Calculated Young's modulus, lattice parameter a and elastic constant C13 of crystals of space group P6_3/mmc that contain sulfur

We calculated the Young's modulus, lattice parameter a and elastic constant C13 of 7 crystals of space group P6_3/mmc that contain sulfur with PBE, using VASP 6.6.1, and the results are collected in the following table.

```
crystal,Young's modulus (GPa),a (Å),C13 (GPa)
CsLiS,39.07,4.30,11.0
RbLiS,43.63,4.25,12.1
KLiS,47.34,4.21,12.9
NaLiS,53.49,4.12,17.8
CuInS2,39.70,3.94,44.5
Zr2SN2,186.13,3.63,96.4
Hf2SN2,192.68,3.59,99.0
```

Of all entries, Hf2SN2 shows the highest elastic constant C13, 99.0 GPa, and CsLiS the lowest, 11.0 GPa. Without exception, the order of the crystals by elastic constant C13 is the inverse of their order by lattice parameter a. The elastic constant C13 decreases with each step down the group, as seen in the series NaLiS 17.8 GPa, KLiS 12.9 GPa, RbLiS 12.1 GPa, CsLiS 11.0 GPa.